Listed here are 11 crystals of four elements with their maximum zone-centre phonon frequency without LO shift and density, as calculated with PET-OMAD-S in UPET.

\begin{tabular}{lrrr}
\hline
crystal & structure & max. phonon at Γ, no LO shift (cm⁻¹) & density (g/cm³) \\
\hline
Ba3In2Cl2O5 & I4/mmm & 686.94 & 5.891 \\
TiVSiGe & Cmm2 & 394.02 & 5.883 \\
Mg4CuBi2Sb3 & Pm & 271.81 & 5.453 \\
YSc4In2N7 & R3m & 628.49 & 5.907 \\
Ga5SbAs2P2 & R3m & 355.07 & 4.994 \\
AlGaIn6P8 & Pm & 406.68 & 4.452 \\
SnPbTeSe & R3m & 119.95 & 7.436 \\
Si3Ge2SnC2 & Amm2 & 721.24 & 4.721 \\
TaWPC & P3m1 & 710.15 & 10.731 \\
YGaInN3 & Imm2 & 563.24 & 7.162 \\
TaV2MoGe2 & P4mm & 323.38 & 9.965 \\
\hline
\end{tabular}

Sorting the crystals by density brings no clear order into their maximum zone-centre phonon frequency without LO shift. The highest density in the table belongs to TaWPC (10.731 g/cm³), the lowest to AlGaIn6P8 (4.452 g/cm³).